**A comparison of Young's modulus, longitudinal speed of sound and volume per atom for crystals that contain strontium**

Using SevenNet-0 in SevenNet 0.13.0, the Young's modulus, longitudinal speed of sound and volume per atom were calculated for 8 crystals that contain strontium, and these values make up the table below.

```
crystal            structure  Young's modulus (GPa)  longitudinal speed of sound (km/s)  volume per atom (Å³)
SrZrO3      cubic perovskite                  218.7                                7.32                  14.8
Ba3SrCa2O6             P-62m                   77.7                                4.72                  18.5
BaSrO4                  Pmmn                   92.9                                4.81                  15.9
KSrTi2O6              P4/mmm                  199.6                                7.84                  12.3
SrLaBi                  Imm2                   30.8                                2.76                  37.1
BaSrZr2O6              Fm-3m                  220.6                                7.00                  15.1
Sr3LaBi2                Immm                   24.3                                2.53                  39.2
SrHf2PbO6              Fm-3m                  226.2                                5.73                  14.3
```

In most cases, the crystals with a higher Young's modulus are the ones whose volume per atom is smaller, so the two properties tend to change in opposite directions. Not all crystals fit this pattern, as the case of BaSrZr2O6 and KSrTi2O6 shows: the Young's modulus of BaSrZr2O6 is higher (220.6 GPa against 199.6 GPa), while its volume per atom is larger (15.1 Å³ against 12.3 Å³). Of all the crystals in the table, SrHf2PbO6 has the highest Young's modulus at 226.2 GPa, while Sr3LaBi2 has the lowest Young's modulus at 24.3 GPa.